### Table of band gap and minimum optical phonon frequency for a set of crystals that contain sulfur

This report covers 11 crystals that contain sulfur. Their band gap and minimum optical phonon frequency were obtained from PBEsol calculations carried out in VASP 6.6.1 and are given in the following table.

| crystal | structure | band gap (eV) | min. optical phonon at Γ (cm⁻¹) |
|---|---|---|---|
| La2SO2 | P-3m1 | 3.0 | 105.79 |
| Mg2SeS | P4/mmm | 2.1 | 92.07 |
| LaCuSO | P4/nmm | 1.6 | 69.64 |
| Mg3ZnSeS3 | Pmm2 | 2.5 | 64.49 |
| Ba2HfSe2S2 | I4/mmm | 0.5 | 54.42 |
| MgZn2CdS4 | R3m | 1.6 | 41.24 |
| ZnAu2SiSe2S2 | C2 | 0.6 | 39.61 |
| Bi3SbTe3S3 | Cm | 0.6 | 35.52 |
| ZnPb2Te2S | P-3m1 | 0.0 | 29.07 |
| ZnCd5S6 | P3m1 | 1.1 | 24.32 |
| CaZnHgS3 | P3m1 | 0.7 | 18.66 |

Where the band gap is larger, the minimum optical phonon frequency is usually higher too. This does not hold for ZnCd5S6 and Ba2HfSe2S2. The band gap is 1.1 eV for ZnCd5S6 and 0.5 eV for Ba2HfSe2S2, while the minimum optical phonon frequency is 24.32 cm⁻¹ and 54.42 cm⁻¹, so the minimum optical phonon frequency of ZnCd5S6 is lower. The values of band gap are bounded by those of La2SO2 and ZnPb2Te2S, at 3.0 eV and 0.0 eV respectively. With PBEsol, calculated band gaps usually fall below the measured values.